### Crystals that contain scandium: mean nearest-neighbour distance, longitudinal speed of sound and density of states near the Fermi level

Below are the mean nearest-neighbour distance, longitudinal speed of sound and density of states near the Fermi level of 7 crystals that contain scandium. They were calculated with VASP, using r2SCAN+rVV10.

```
crystal             mean nearest-neighbour distance (Å)  longitudinal speed of sound (km/s)  DOS within 0.2 eV of the Fermi level (states/eV per atom)
ScPd3 (Cu3Au type)                                 2.80                                 5.2                                                       0.59
ScGa3 (Cu3Au type)                                 2.87                                 4.8                                                       0.39
ScPt3 (Cu3Au type)                                 2.81                                 4.7                                                       0.66
ScSe (NiAs type)                                   2.74                                 5.7                                                       0.63
ScS (NiAs type)                                    2.62                                 7.5                                                       0.53
ScIn3 (Cu3Au type)                                 3.17                                 3.8                                                       0.46
ScTe (NiAs type)                                   2.94                                 4.6                                                       0.75
```

Mean nearest-neighbour distance and longitudinal speed of sound tended to move in opposite directions: where the mean nearest-neighbour distance was larger, the longitudinal speed of sound was mostly lower. ScGa3 was an exception when compared with ScPt3. Its mean nearest-neighbour distance was larger, 2.87 Å against 2.81 Å, and yet its longitudinal speed of sound was higher, 4.8 km/s against 4.7 km/s. For ScS 7.5 km/s, ScSe 5.7 km/s, ScTe 4.6 km/s, in which one element moved down its group, the longitudinal speed of sound went down at every step. At 7.5 km/s, ScS showed the highest longitudinal speed of sound of the table. ScIn3 showed the lowest longitudinal speed of sound, at 3.8 km/s. The mean longitudinal speed of sound was 5.9 km/s for the 3 crystals that belong to the NiAs type, and 4.6 km/s for the rest.